Computed mean nearest-neighbour distance, density of states near the Fermi level and Fermi velocity across crystals that contain palladium

This entry collects 8 crystals that contain palladium. For each one, the mean nearest-neighbour distance, density of states near the Fermi level and Fermi velocity were calculated with PBE, and the runs were done in ABINIT.

```
crystal                mean nearest-neighbour distance (Å)  DOS within 0.2 eV of the Fermi level (states/eV per atom)  mean Fermi velocity (×10⁵ m/s)
LiPd3 (Cu3Au type)                                   2.748                                                       0.99                            3.07
NiPdSi (half-Heusler)                                2.426                                                       0.61                            6.69
PdSi (I-4m2)                                         2.513                                                       0.53                            6.80
PdTe2 (CdI2 type)                                    2.739                                                       0.49                            6.30
InPd (CsCl type)                                     2.865                                                       0.39                            9.16
Ag2PdSn (Heusler)                                    2.883                                                       0.36                            8.98
Zn2AuPd (Heusler)                                    2.707                                                       0.32                           11.17
LiMgPdSn (F-43m)                                     2.824                                                       0.28                            9.58
```

By and large, the Fermi velocity and the density of states near the Fermi level move in opposite directions here: where the Fermi velocity is higher, the density of states near the Fermi level is usually lower. NiPdSi runs against this trend. Its Fermi velocity is higher than that of PdTe2 (6.69 ×10⁵ m/s against 6.30 ×10⁵ m/s), yet its density of states near the Fermi level is higher (0.61 states/eV per atom against 0.49 states/eV per atom). The highest Fermi velocity in the table belongs to Zn2AuPd, at 11.17 ×10⁵ m/s. At the other end, LiPd3 has the lowest Fermi velocity, at 3.07 ×10⁵ m/s.